## Calculated effective hole mass, volume per atom, minimum direct gap and density for crystals that contain rubidium

The values in this table were calculated, not taken from elsewhere: effective hole mass, volume per atom, minimum direct gap and density for 12 crystals that contain rubidium, from r2SCAN runs in the unnamed code.

| crystal | structure | hole mass (mₑ) | volume per atom (Å³) | minimum direct gap (eV) | density (g/cm³) |
|---|---|---|---|---|---|
| RbBr | rock salt | 1.5 | 41.526 | 4.89 | 3.3 |
| RbI | rock salt | 1.2 | 50.655 | 4.45 | 3.5 |
| CsRbPb2Cl6 | Pmn2_1 | 1.8 | 32.556 | 3.89 | 4.3 |
| RbHO | Cmcm | 2.0 | 16.876 | 3.88 | 3.4 |
| Rb2IBrO6 | R3m | 1.6 | 18.468 | 3.81 | 4.3 |
| RbH | rock salt | 1.0 | 27.063 | 3.32 | 2.7 |
| RbLiTaNbO6 | R3m | 1.6 | 12.915 | 3.02 | 5.9 |
| RbBiTe2 | P6_3/mmc | 1.5 | 39.202 | 1.62 | 5.8 |
| Rb3W2Cl9 | P6_3/mmc | 1.8 | 27.541 | 1.39 | 4.1 |
| RbGaSbH | P3m1 | 0.1 | 26.363 | 1.04 | 4.4 |
| RbAgSe | half-Heusler | 0.5 | 31.310 | 0.80 | 4.8 |
| RbPb2AsBr2 | P-6m2 | 0.5 | 33.739 | 0.41 | 6.0 |

RbBr had the largest minimum direct gap in the table (4.89 eV), and RbPb2AsBr2 had the smallest minimum direct gap (0.41 eV). Crystals with a larger minimum direct gap mostly had a lower density.

One exception was RbI: its minimum direct gap was larger than that of RbH (4.45 eV against 3.32 eV), yet its density was higher (3.5 g/cm³ against 2.7 g/cm³). Another exception was RbLiTaNbO6. Its minimum direct gap of 3.02 eV was larger than the 1.04 eV of RbGaSbH, but its density, 5.9 g/cm³, was higher than the 4.4 g/cm³ of RbGaSbH.